The defect formation energy and gap between filled and empty levels given below for 12 point defects in crystals that contain hafnium come from calculations with PBEsol in VASP.

```
crystal     crystal structure                                               defect  defect formation energy (eV)  gap between filled and empty levels (eV)
ZrHf3O8                  Pmm2                    Li interstitial, cell of 25 atoms                           2.0                                       0.0
Sr2HfTiO6                I4/m                         Sr vacancy, cell of 39 atoms                           8.8                                       0.0
HfTi2VO8                 P2/m                     O interstitial, cell of 25 atoms                           1.3                                       0.0
Hf3TiO8                 P-43m            O vacancy (3-fold site), cell of 23 atoms                           6.2                                       0.2
HfGeSn2O8                Immm  O vacancy (next to 1 Hf and 2 Sn), cell of 23 atoms                           4.4                                       0.3
HfSiO4                  F-43m                         Hf vacancy, cell of 23 atoms                          18.2                                       0.3
HfWO5                    C2/m                    Xe interstitial, cell of 29 atoms                           2.9                                       1.5
HfSiSn2O8                Cmm2            O vacancy (site 4 of 4), cell of 23 atoms                           4.3                                       1.6
ZrHf2Si3N8                 P1    Si-on-Hf antisite (site 1 of 2), cell of 28 atoms                           2.4                                       2.3
HfTi3O8                  C222                    Xe interstitial, cell of 37 atoms                           7.4                                       2.4
ZrHfSiGeO8              I-4m2           O vacancy (next to 1 Si), cell of 35 atoms                           5.7                                       2.4
Zr3HfO8                  Amm2    Hf-on-Zr antisite (site 2 of 2), cell of 24 atoms                          -0.3                                       4.2
```

Of all the crystals listed, the Hf vacancy in HfSiO4 has the highest defect formation energy (18.2 eV) and the Hf-on-Zr antisite in Zr3HfO8 the lowest (-0.3 eV). Across this set, knowing the defect formation energy of a crystal says little about its gap between filled and empty levels. Taken as a group, the 4 crystals that contain zirconium average 2.5 eV in defect formation energy, against 6.7 eV for all other entries.

The defects here carry no charge, and their energies assume exchange of atoms with the pure elements.